### Point defects in crystals that contain germanium: computed change in volume per atom and distance to the site's neighbours

The change in volume per atom and distance to the site's neighbours of 9 point defects in crystals that contain germanium, calculated at the PET-OMat-S level with UPET 0.3.1, are listed in the table.

| crystal | crystal structure | defect | change in volume (%) | mean distance to neighbours (Å) |
|---|---|---|---|---|
| Si7Ge5 | Cm | 14.3% Al | 2.31 | 2.4976 |
| Mg2Ge | antifluorite | Al-doped, cell of 24 atoms | 1.61 | 2.7865 |
| SiGe | Cm | Al-doped, cell of 30 atoms | 0.78 | 2.4687 |
| Si2GeC | P3m1 | 11.1% N | 0.58 | 2.0564 |
| Si3Ge2C | Cm | 8.33% As | 0.08 | 2.4120 |
| BaAlGe | P-6m2 | Sn-doped, +2.25% biaxial strain in the (0001) plane, cell of 24 atoms | 0.06 | 2.7389 |
| SrGe2PbO6 | P4/mmm | Ca-doped, cell of 40 atoms | -0.44 | 2.6897 |
| GeC | zinc blende | N-doped, cell of 32 atoms | -0.45 | 2.0262 |
| SiGe3Sn4 | P3m1 | Ga-doped, cell of 32 atoms | -1.50 | 2.5207 |

The largest change in volume per atom is found for Si7Ge5 with 14.3% Al (2.31 %), the smallest for Ga-doped SiGe3Sn4 (-1.50 %). Within this table, the change in volume per atom shows no systematic dependence on the distance to the site's neighbours.